### Properties of crystals of space group P6_3/mmc: density, volume per atom and formation energy

For each of 12 crystals of space group P6_3/mmc, the table records the density, volume per atom and formation energy as calculated with SevenNet-l3i5 in SevenNet 0.13.0.

```
crystal  density (g/cm³)  volume per atom (Å³)  formation energy (eV/atom)
CoSi                4.75                  15.2                       0.055
LiSmO2              4.73                  16.6                      -2.743
Hf4AlN3            11.70                  13.9                      -1.464
NiSiGe              6.33                  13.9                       0.201
CoPtSi             12.35                  12.6                      -0.467
Ti3Al               4.25                  16.7                      -0.326
InNiAu             12.34                  16.6                      -0.076
ZnPb3               9.93                  28.7                       0.099
KSmO2               4.50                  20.4                      -2.459
Mg3Zn               2.83                  20.3                      -0.033
MnSi                4.18                  16.5                       0.198
CaGa2               4.59                  21.7                      -0.512
```

The formation energy is highest for NiSiGe and lowest for LiSmO2, the two values being 0.201 eV/atom and -2.743 eV/atom. The formation energy and the volume per atom show no clear relation in this table. Crystals that contain silicon, 4 in number, show a mean formation energy of -0.003 eV/atom, compared with -0.939 eV/atom for the rest.